This table collects volume per atom, formation energy and density for 10 crystals of space group R3m that contain oxygen, all obtained from MACE-MPA-0 calculations in MACE.

```
crystal    volume per atom (Å³)  formation energy (eV/atom)  density (g/cm³)
ZrHfCO                   12.463                       -1.86            9.917
GaInCdO4                 13.306                       -1.66            6.435
GaAgSO                   14.752                       -0.64            6.350
ZnCdO2                   14.569                       -1.31            5.978
LiAgO                    12.513                       -0.90            5.786
ZnO                      12.418                       -1.57            5.441
NaAgO                    16.067                       -0.65            5.059
Ti3ZnCdO8                12.519                       -2.56            4.585
KAgO                     20.717                       -0.56            4.354
Al2O3                     9.302                       -3.08            3.640
```

KAgO has the largest volume per atom in the table, 20.717 Å³, and Al2O3 the smallest, 9.302 Å³. Most crystals with a larger volume per atom also show a higher formation energy. Compare Ti3ZnCdO8 and ZnO. The volume per atom is 12.519 Å³ for Ti3ZnCdO8 and 12.418 Å³ for ZnO, and the formation energy is -2.56 eV/atom for Ti3ZnCdO8 and -1.57 eV/atom for ZnO. The crystal with the larger volume per atom thus has the lower formation energy, against the tendency. The comparison of GaInCdO4 with LiAgO gives another exception. The values of volume per atom are 13.306 Å³ for GaInCdO4 and 12.513 Å³ for LiAgO, and those of formation energy are -1.66 eV/atom and -0.90 eV/atom. The volume per atom of GaInCdO4 is thus larger, while its formation energy is lower. The volume per atom of LiAgO, 12.513 Å³, is close to that of Ti3ZnCdO8, 12.519 Å³. Their formation energies differ clearly: -0.90 eV/atom against -2.56 eV/atom.